## Crystals that contain aluminium: volume per atom, formation energy and band gap

The table below lists the volume per atom, formation energy and band gap of 8 crystals that contain aluminium, all calculated at the r2SCAN level with the unnamed code.

```
crystal     structure  volume per atom (Å³)  formation energy (eV/atom)  band gap (eV)
BeAl2O4        P2_1/m                10.292                      -3.156           5.19
Al7BN8           P3m1                 9.796                      -1.479           4.46
GaAlSb2           R3m                29.171                      -0.250           0.66
Al3Mo      Cu3Au type                15.094                      -0.160           0.00
Al2Pt9Ge       P4/mmm                14.861                      -0.573           0.00
AlGa4As4N         R3m                20.152                      -0.369           0.00
SrNbAl2O6       I-42m                 9.989                      -2.909           0.00
Al5CoPd3         Imm2                14.005                      -0.595           0.00
```

No crystal in the table exceeds GaAlSb2 in volume per atom (29.171 Å³), and none falls below Al7BN8 (9.796 Å³). Taken as a whole, the table shows the formation energy increasing with the volume per atom, albeit not in every case. Compare BeAl2O4 with Al7BN8: the volume per atom is larger for BeAl2O4 (10.292 Å³, against 9.796 Å³), whereas the formation energy is lower (-3.156 eV/atom, against -1.479 eV/atom).